Distance to the site's neighbours and change in volume per atom of point defects in crystals that contain niobium

Below are calculated distance to the site's neighbours and change in volume per atom for 11 point defects in crystals that contain niobium. Method: PET-OMat-S, program: UPET 0.3.1.

| crystal | crystal structure | defect | mean distance to neighbours (Å) | change in volume (%) |
|---|---|---|---|---|
| HfNbAlC | P-3m1 | Zr-doped, cell of 32 atoms | 2.28 | 0.25 |
| Nb3B4 | Immm | 6.67% Cr, −2% biaxial strain in the (001) plane | 2.40 | -0.63 |
| NaNbWO6 | R3 | V-doped, cell of 36 atoms | 1.93 | -0.47 |
| K2NbSbO6 | Amm2 | 8.33% N | 2.07 | 0.74 |
| Ta3Nb5N8 | P3m1 | 4.17% C | 2.24 | 0.20 |
| Nb4As3P | C2 | C-doped, cell of 32 atoms | 2.40 | -2.14 |
| Ta2NbN3 | P-6 | Zr-doped, cell of 36 atoms | 2.11 | 0.51 |
| Hf2NbCN2 | Pmm2 | 12.5% O | 2.40 | 0.53 |
| TiTaNbC3 | P3m1 | 8.33% P | 2.39 | 3.88 |
| Ta3Nb2C5 | C2/m | 16.7% W | 2.22 | -0.69 |
| NbMnSi | P-62m | 16.7% Ga | 2.53 | 1.38 |

The distance to the site's neighbours runs from 1.93 Å for V-doped NaNbWO6 up to 2.53 Å for NbMnSi with 16.7% Ga. Within this table, knowing the change in volume per atom doesn't help much in guessing the distance to the site's neighbours.